**Computed minimum direct gaps of crystals that contain oxygen**

For 8 crystals that contain oxygen, the table gives minimum direct gaps. The values come from PBEsol calculations run in GPAW. The crystal structures were relaxed beforehand with PBE. Mean atomic masses come straight from the formulas, not from the calculations.

```
crystal             minimum direct gap (eV)  mean atomic mass (u)
NaAlO2 (Fd-3m)                        1.419                 20.49
Sc2O3 (P-3m1)                         3.742                 27.58
TiGeO4 (I4_1md)                       1.133                 30.75
SrTiO3 (Imma)                         1.869                 36.70
SiGe2Sn3O12 (P2)                      2.263                 40.08
BaTiO3 (C222_1)                       2.154                 46.64
SrTi2PbO6 (Pmm2)                      2.826                 48.65
SrSn2PbO6 (P4/mmm)                    1.828                 62.82
```

Across these crystals, knowing the mean atomic mass says little about the minimum direct gap. Sc2O3 and TiGeO4 mark the two ends of the range in minimum direct gap, with 3.742 eV and 1.133 eV.